### Results for crystals that contain aluminium: effective electron mass, maximum zone-centre phonon frequency without LO shift and volume per atom

The table lists the effective electron mass, maximum zone-centre phonon frequency without LO shift and volume per atom of 17 crystals that contain aluminium, calculated with PBEsol in Quantum ESPRESSO 7.5.

| crystal | structure | electron mass (mₑ) | max. phonon at Γ, no LO shift (cm⁻¹) | volume per atom (Å³) |
|---|---|---|---|---|
| Al3GaSb4 | P-4m2 | 0.141 | 335.3 | 28.96 |
| Al4Sb3As | I-42m | 0.181 | 347.3 | 27.45 |
| AlCuSe2 | I-42d | 0.108 | 361.5 | 21.21 |
| ScAl2InS6 | R3 | 0.877 | 363.3 | 19.09 |
| TiAl2Ru | F-43m | 0.422 | 379.8 | 14.15 |
| Al3In2As4P | Imm2 | 0.080 | 392.8 | 24.30 |
| Al2InAs2P | I-4m2 | 0.106 | 397.8 | 23.59 |
| Al2Ga2AsP3 | Pm | 0.352 | 431.0 | 20.87 |
| Al2InAsP2 | P3m1 | 0.342 | 434.8 | 22.79 |
| LiAlSe2 | R3m | 0.177 | 463.4 | 22.74 |
| ScAlN2 | P4/mmm | 0.206 | 630.3 | 9.92 |
| ScAlIn2N4 | Cmmm | 0.165 | 644.5 | 11.22 |
| Al2BAsP2 | P3m1 | 0.338 | 647.3 | 18.20 |
| LaAlO3 | cubic perovskite | 0.510 | 676.8 | 10.76 |
| AlGa2InO6 | P-3m1 | 0.244 | 677.0 | 10.68 |
| AlGaAg2O4 | P-3m1 | 0.396 | 722.8 | 11.46 |
| AlBAsN | P3m1 | 0.257 | 859.2 | 12.37 |

With 859.2 cm⁻¹, AlBAsN shows the highest maximum zone-centre phonon frequency without LO shift. Al3GaSb4 shows the lowest, with 335.3 cm⁻¹. A larger volume per atom mostly goes with a lower maximum zone-centre phonon frequency without LO shift. The trend does not hold for LiAlSe2 and TiAl2Ru. Although the volume per atom of LiAlSe2 is larger (22.74 Å³ versus 14.15 Å³), its maximum zone-centre phonon frequency without LO shift, 463.4 cm⁻¹, is higher than that of TiAl2Ru, 379.8 cm⁻¹. Crystals that contain nitrogen, 3 in number, average 711.3 cm⁻¹ in maximum zone-centre phonon frequency without LO shift, while the rest average 473.6 cm⁻¹.